This page gives calculated Debye temperature, lattice parameter b and estimated Vickers hardness for 12 crystals of space group Pm. The calculations were done in the unnamed code at the PBE level.

```
crystal        elastic Debye temperature (K)   b (Å)  estimated Vickers hardness (GPa)
Si5GeN8                                839.7  2.9563                              16.8
Ga3AlN4                                661.3  3.1954                              16.3
Si3Ge2SnN8                             608.1  3.0678                              12.0
AlGaIn2N4                              500.2  3.3500                              11.5
AlIn3N4                                441.0  3.4480                               9.7
AlGa2As2N                              381.6  3.7506                               6.9
Al4SbAsP2                              402.8  4.0621                               5.9
AlGa2SbAs2                             305.2  4.1771                               5.3
Ga4Sb2AsP                              291.8  4.1740                               5.2
AlGaSbAs                               295.0  4.2312                               4.9
Al3In3SbAs2P3                          308.8  4.1568                               4.9
Al2Ga2Sb3As                            279.7  4.3116                               4.7
```

On the whole, the estimated Vickers hardness and the lattice parameter b move in opposite directions: a higher estimated Vickers hardness tends to come with a smaller lattice parameter b. AlGa2SbAs2 and Al3In3SbAs2P3 go the other way. Although the estimated Vickers hardness of AlGa2SbAs2 (5.3 GPa) is higher than that of Al3In3SbAs2P3 (4.9 GPa), the lattice parameter b of AlGa2SbAs2 (4.1771 Å) is larger than that of Al3In3SbAs2P3 (4.1568 Å). The highest estimated Vickers hardness in the table belongs to Si5GeN8 (16.8 GPa), the lowest estimated Vickers hardness to Al2Ga2Sb3As (4.7 GPa).